### Survey of minimum direct gaps in crystals that contain selenium

For this screening we calculated the minimum direct gaps of 12 crystals that contain selenium using LDA as implemented in GPAW 26.7.0 with local orbitals, and the results are collected in the table. The crystal structures were relaxed beforehand with r2SCAN. The mean atomic mass listed for each crystal is fixed by its formula and is not an outcome of the calculations.

```
crystal	minimum direct gap (eV)	mean atomic mass (u)
ZnCdSe2 (Cm)	0.6	83.9
Zn3HgSeS3 (R3m)	0.8	71.5
ZnCdTeSe (Pmm2)	0.3	96.1
ZnSe (zinc blende)	1.1	72.2
ZnSe (wurtzite)	1.1	72.2
Cd5HgSeS5 (Cm)	0.4	83.5
MgZn3SeS3 (R3m)	1.8	49.4
Cd5SnSeS5 (Cm)	1.5	76.7
Zn2SeS (P-4m2)	1.4	60.4
Mg2SeS (I-42d)	2.6	39.9
Mg2SeS (P3m1)	2.5	39.9
Cd2TeSe (P-4m2)	0.2	107.8
```

The largest minimum direct gap belongs to Mg2SeS (I-42d) and the smallest minimum direct gap to Cd2TeSe, with 2.6 eV and 0.2 eV respectively. On the whole, the minimum direct gap and the mean atomic mass run against each other: where the minimum direct gap is larger, the mean atomic mass tends to be lower. Not every crystal fits, though. Cd5SnSeS5 has a minimum direct gap of 1.5 eV against 0.8 eV for Zn3HgSeS3, but its mean atomic mass, at 76.7 u, is higher than the 71.5 u of Zn3HgSeS3. The 3 crystals that contain magnesium have a mean minimum direct gap of 2.3 eV, compared with 0.8 eV for the rest.